Nitrogen-doped crystals that contain carbon compared by substitution energy and density of states near the Fermi level

For 9 nitrogen-doped crystals that contain carbon, the substitution energy and density of states near the Fermi level were computed with r2SCAN, using GPAW. The results are given in the table.

```
crystal,crystal structure,defect,substitution energy (eV),DOS within 0.4 eV of the Fermi level (states/eV per atom)
GeC,rock salt,"N-doped, cell of 32 atoms",-1.96,0.29
WSiC2,R3m,"N-doped, cell of 28 atoms",-1.61,0.35
TiTaC2,R-3m,"N-doped, cell of 28 atoms",-1.31,0.29
Si2GeC,Pmm2,"N-doped, cell of 32 atoms",0.34,0.19
VC,rock salt,"N-doped, cell of 32 atoms",-1.25,0.53
Ge3Sn2C,P3m1,"N-doped, cell of 24 atoms",-0.61,0.16
HfTiC2,R-3m,"N-doped, cell of 28 atoms",-2.19,0.14
NbSiC2,P3m1,"N-doped, cell of 36 atoms",-1.19,0.16
Si2GeSnC2,P3m1,"N-doped, cell of 24 atoms",-1.06,0.09
```

Knowing the density of states near the Fermi level of a crystal in this table tells you little about its substitution energy. Of the crystals in the table, 4 contain germanium. Their mean substitution energy is -0.82 eV, while the others average -1.51 eV.

The defect energies given here are for neutral defects, with atoms exchanged with the pure elements.